**Table of calculated densities of states at the Fermi level: crystals that contain carbon**

Using FLEUR MaX-R8.1 with WC, we calculated the densities of states at the Fermi level of 9 crystals that contain carbon. The table summarizes the values. Before these calculations, the structures were relaxed with PBE. The mean atomic mass column follows from the chemical formula and does not depend on the calculations.

| crystal | DOS at the Fermi level (states/eV per atom) | mean atomic mass (u) |
|---|---|---|
| TiC (rock salt) | 0.2 | 29.94 |
| TaC (rock salt) | 0.3 | 96.48 |
| TaSiC2 (P6_3mc) | 0.4 | 58.26 |
| NbC (rock salt) | 0.4 | 52.46 |
| SiGePbC (R3m) | 0.1 | 79.98 |
| ZrC (rock salt) | 0.2 | 51.62 |
| Mn6GaAuC2 (P4/mmm) | 0.9 | 62.03 |
| VC (rock salt) | 0.6 | 31.48 |
| SnGeSiC (R3m) | 0.0 | 57.86 |

The highest density of states at the Fermi level in the table belongs to Mn6GaAuC2 (0.9 states/eV per atom), and the lowest belongs to SnGeSiC (0.0 states/eV per atom). Knowing the density of states at the Fermi level of a crystal in this table says little about its mean atomic mass. The 3 crystals that contain silicon have a mean density of states at the Fermi level of 0.2 states/eV per atom. For the others, the mean is 0.4 states/eV per atom.